Listed below are 7 point defects in crystals that contain silicon with their outward shift of the neighbours and maximum shift of a host atom, all calculated in CP2K 2026.2 with optB88-vdW.

```
crystal    crystal structure                                                       defect  mean outward shift of neighbours (Å)  max. shift of a host atom (Å)
Hf2SiSnO8              I-4m2                   Hf vacancy (8-fold site), cell of 23 atoms                                   0.3                          0.360
Si11C                     Pm                  Si vacancy (site 8 of 11), cell of 23 atoms                                   0.2                          0.701
Si3Ge4Sn                Pmm2  Sn-on-Ge antisite (next to 2 Si and 2 Sn), cell of 32 atoms                                   0.1                          0.132
Ni2Si                   Pnma                   Ni vacancy (site 1 of 2), cell of 23 atoms                                   0.0                          0.078
Si3Ge7                   R3m            Si-on-Ge antisite (site 5 of 7), cell of 30 atoms                                   0.0                          0.053
SiGe11                    Cm                 Ge vacancy (site 11 of 11), cell of 23 atoms                                  −0.2                          0.290
SiGe4                   C2/m                   Ge vacancy (site 4 of 4), cell of 29 atoms                                  −0.3                          0.374
```

The outward shift of the neighbours does not follow the maximum shift of a host atom in any clear way here. The maximum shift of a host atom ranges from 0.053 Å for the Si-on-Ge antisite in Si3Ge7 to 0.701 Å for the Si vacancy in Si11C.